We calculated the minimum direct gaps of 17 crystals that contain hafnium with optB88-vdW. The calculations used SIESTA 5.4.2. The table gives the results. We used structures relaxed with PBEsol. The mean atomic mass is not a calculated result. It follows from the formula. Calculations of this kind cannot confirm that each crystal can be made. Some of them exist only on paper.

```
crystal,minimum direct gap (eV),mean atomic mass (u)
ZrHfSe4 (P-4m2),0.48,97.60
ZrHfS4 (P-4m2),0.83,66.33
Ba2ZrHfO6 (Fm-3m),3.36,64.04
ZrHf3O8 (P-4m2),4.33,62.89
NaLaHf2O6 (P4/mmm),3.78,61.49
ZrHf2O6 (P-3m1),3.73,60.47
Hf3TiO8 (P-4m2),2.37,59.28
Hf3TiO8 (Immm),2.59,59.28
Y2Hf2O7 (Fd-3m),3.29,58.80
ZrHfO4 (I4_1/a),4.27,55.62
ZrHfO4 (P2_1/c),3.65,55.62
ZrHfO4 (Cmmm),3.59,55.62
HfGeO4 (Cmmm),1.48,52.52
Zr3HfO8 (P-4m2),4.13,48.35
Zr2HfGeO8 (P-4m2),1.01,46.80
HfSiGeSnO8 (P2),2.41,43.83
Zr2HfSiO8 (P-4m2),1.80,43.08
```

No clear trend connects the mean atomic mass with the minimum direct gap in this set. On average, the minimum direct gap is 1.63 eV for the 3 crystals that contain germanium. For the rest, it is 3.01 eV.